## Crystals of space group Pmn2_1 that contain hydrogen: calculated lattice parameter a, formation energy and lattice parameter b

For 7 crystals of space group Pmn2_1 that contain hydrogen, lattice parameter a, formation energy and lattice parameter b were computed using PBE in VASP 6.6.1, and the results are collected below.

| crystal | a (Å) | formation energy (eV/atom) | b (Å) |
|---|---|---|---|
| CaPbH4 | 3.6533 | -0.0325 | 5.995 |
| LiAgH2 | 3.1537 | -0.1265 | 5.363 |
| BaCaH4 | 3.9402 | -0.4727 | 6.443 |
| SrCaH4 | 3.7300 | -0.5357 | 6.142 |
| InHO2 | 3.3370 | -1.3935 | 4.643 |
| GaHO2 | 3.0045 | -1.5336 | 4.393 |
| YHO2 | 3.5081 | -2.6519 | 4.873 |

Of all entries, BaCaH4 has the largest lattice parameter a (3.9402 Å) and GaHO2 the smallest (3.0045 Å). A larger lattice parameter a tends to come with a larger lattice parameter b in this set. InHO2 and LiAgH2 go against this: InHO2 has the larger lattice parameter a (3.3370 Å against 3.1537 Å), yet its lattice parameter b is smaller, 4.643 Å against 5.363 Å.